The table below lists the lattice parameter c, elastic constant C11 and Young's modulus of 8 crystals of space group I-42d that contain tellurium, all calculated with PBEsol in the unnamed plane-wave code.

```json
[
  {"crystal": "MgCdTe2", "c (Å)": 12.948, "C11 (GPa)": 49, "Young's modulus (GPa)": 34},
  {"crystal": "In2GeTe", "c (Å)": 12.765, "C11 (GPa)": 58, "Young's modulus (GPa)": 50},
  {"crystal": "TlCuTe2", "c (Å)": 12.554, "C11 (GPa)": 59, "Young's modulus (GPa)": 45},
  {"crystal": "InAuTe2", "c (Å)": 12.797, "C11 (GPa)": 63, "Young's modulus (GPa)": 43},
  {"crystal": "InCuTe2", "c (Å)": 12.387, "C11 (GPa)": 68, "Young's modulus (GPa)": 55},
  {"crystal": "GaCuTe2", "c (Å)": 11.955, "C11 (GPa)": 80, "Young's modulus (GPa)": 69},
  {"crystal": "AlCuTe2", "c (Å)": 11.943, "C11 (GPa)": 80, "Young's modulus (GPa)": 67},
  {"crystal": "ZnBeTe2", "c (Å)": 11.588, "C11 (GPa)": 85, "Young's modulus (GPa)": 79}
]
```

The Young's modulus and the lattice parameter c broadly move in opposite directions: the crystals with a higher Young's modulus are, for the most part, those with a smaller lattice parameter c. Compare In2GeTe with TlCuTe2. The Young's modulus of In2GeTe is higher (50 GPa against 45 GPa), while its lattice parameter c is larger (12.765 Å against 12.554 Å).